Calculated densities of states near the Fermi level of crystals that contain gallium

The densities of states near the Fermi level given below for 9 crystals that contain gallium were obtained from RPBE calculations performed with SIESTA. All calculations used structures that had been relaxed beforehand with PBE. The mean atomic mass requires no calculation, being determined by the composition of each crystal.

```
crystal       structure  mean atomic mass (u)  DOS within 0.2 eV of the Fermi level (states/eV per atom)
Ta3Ga2           P4/mbm                   136                                                       0.33
Ga2Fe3Co3Ir2       P4mm                    87                                                       0.44
Nb3Ga2           P4/mbm                    84                                                       0.41
YGa5             P6/mmm                    73                                                       0.52
LaGaNi2Si          I4mm                    71                                                       0.92
Ga2Fe3Co3Ag2       P4mm                    70                                                       0.59
Ga2Fe3Co3Rh2       P4mm                    69                                                       0.47
GaCo          CsCl type                    64                                                       0.64
Ga2Fe3Co3Ni2       P4mm                    60                                                       0.72
```

Across the table, the density of states near the Fermi level is highest for LaGaNi2Si (0.92 states/eV per atom) and lowest for Ta3Ga2 (0.33 states/eV per atom). The density of states near the Fermi level and the mean atomic mass are inversely correlated in this set: a higher density of states near the Fermi level is mostly accompanied by a lower mean atomic mass. The trend does not hold for LaGaNi2Si and Ga2Fe3Co3Rh2. The density of states near the Fermi level is higher for LaGaNi2Si (0.92 states/eV per atom) than for Ga2Fe3Co3Rh2 (0.47 states/eV per atom), but the mean atomic mass of LaGaNi2Si, 71 u, is higher than the 69 u of Ga2Fe3Co3Rh2.